**Crystals of three elements: mean nearest-neighbour distance, density and entropy at 298 K**

The table lists mean nearest-neighbour distance, density and entropy at 298 K for 12 crystals of three elements, all calculated with PET-OMAD-S in UPET 0.3.1.

```
crystal           mean nearest-neighbour distance (Å)  density (g/cm³)  entropy at 298 K (J/(K·mol of atoms))
Li3AgBr4 (Pm-3m)                               2.7671             4.39                                  42.22
ZrTi3C4 (Pm-3m)                                2.2055             5.47                                  14.80
Al3GaSb4 (P-43m)                               2.6570             4.57                                  34.21
NbCu3Se4 (P-43m)                               2.4298             5.71                                  35.83
GaBP2 (P3m1)                                   2.0720             3.81                                  19.81
Zr2TaC3 (I4/mmm)                               2.2499             9.19                                  18.39
NiW2B2 (Immm)                                  2.0837            14.62                                  20.61
Ti3InN4 (Pm-3m)                                2.1684             6.40                                  17.90
RbCu4S3 (P4/mmm)                               2.4330             5.22                                  40.03
Rb3KI4 (Pm-3m)                                 3.6157             3.53                                  59.11
FeW2B2 (Immm)                                  2.1017            14.60                                  20.66
Sc3PbB (Pm-3m)                                 2.5059             5.91                                  29.93
```

The mean nearest-neighbour distance and the entropy at 298 K tend to rise together: a crystal whose mean nearest-neighbour distance is larger usually has a higher entropy at 298 K. ZrTi3C4 runs against this: its mean nearest-neighbour distance is larger than that of GaBP2 (2.2055 Å against 2.0720 Å), yet its entropy at 298 K, 14.80 J/(K·mol of atoms), is lower than the 19.81 J/(K·mol of atoms) of GaBP2. At the top of the range, Rb3KI4 reaches an entropy at 298 K of 59.11 J/(K·mol of atoms). At the bottom stands ZrTi3C4 with 14.80 J/(K·mol of atoms).